**Summary: defect formation energy and outward shift of the neighbours of point defects in crystals that contain copper**

Using VASP 6.6.1 with PBEsol, I calculated the defect formation energy and outward shift of the neighbours of 10 point defects in crystals that contain copper, and these are the values.

| crystal | crystal structure | defect | defect formation energy (eV) | mean outward shift of neighbours (Å) |
|---|---|---|---|---|
| AlCuO2 | R-3m | Al-on-Cu antisite, +0.8% biaxial strain in the (0001) plane, cell of 28 atoms | −0.38 | 0.04 |
| CuPt | R-3m | Cu-on-Pt antisite, cell of 32 atoms | −0.02 | −0.03 |
| Al7Cu | C2/m | Cu-on-Al antisite (site 2 of 4), cell of 24 atoms | 0.16 | −0.04 |
| Al2Cu | Cmmm | Al-on-Cu antisite, cell of 36 atoms | 0.26 | 0.05 |
| CoCu | WC type | Cu-on-Co antisite, cell of 36 atoms | 0.26 | 0.01 |
| CuCrO2 | C2/m | Cu vacancy, cell of 31 atoms | 0.66 | 0.06 |
| Mn2Cu2SbAs | P4mm | As vacancy, cell of 23 atoms | 1.03 | −0.27 |
| Mg3Cu5 | C222 | Mg vacancy (next to 10 Cu and 2 Mg), cell of 31 atoms | 1.26 | −0.10 |
| CrCuS2 | R3m | Cu-on-Cr antisite, cell of 28 atoms | 1.34 | 0.05 |
| Cu3Au | Cu3Au type | Au vacancy, cell of 31 atoms | 1.58 | −0.07 |

Knowing the outward shift of the neighbours of a crystal here says little about its defect formation energy. The Au vacancy in Cu3Au has the highest defect formation energy in the table (1.58 eV), and the Al-on-Cu antisite in AlCuO2 has the lowest defect formation energy (−0.38 eV). The defects are neutral, and their energies refer to atoms exchanged with the pure elements.